The table lists the density and mean nearest-neighbour distance of 8 crystals of space group I4/mcm, calculated with r2SCAN in the unnamed code.

| crystal | density (g/cm³) | mean nearest-neighbour distance (Å) |
|---|---|---|
| Ta2Pt | 17.56 | 2.6879 |
| Th2Ag | 11.29 | 3.1186 |
| ZnPbTe2 | 7.65 | 2.8809 |
| Al3Mo5 | 7.63 | 2.5635 |
| Ba3AlO5 | 5.66 | 2.1876 |
| Al5Ir | 5.46 | 2.5638 |
| Al5Rh | 4.00 | 2.5573 |
| Al5Co | 3.51 | 2.4882 |

Of the crystals in the table, Ta2Pt has the highest density at 17.56 g/cm³, and Al5Co has the lowest, at 3.51 g/cm³. On the whole, the density and the mean nearest-neighbour distance rise together: where the density is higher, the mean nearest-neighbour distance is mostly larger too. The trend does not hold everywhere. Compared with Al5Rh, Ba3AlO5 has a higher density (5.66 g/cm³ against 4.00 g/cm³), but its mean nearest-neighbour distance is smaller (2.1876 Å against 2.5573 Å). Taking the 5 crystals that contain aluminium as a group, their mean density is 5.25 g/cm³. The remaining crystals average 12.17 g/cm³.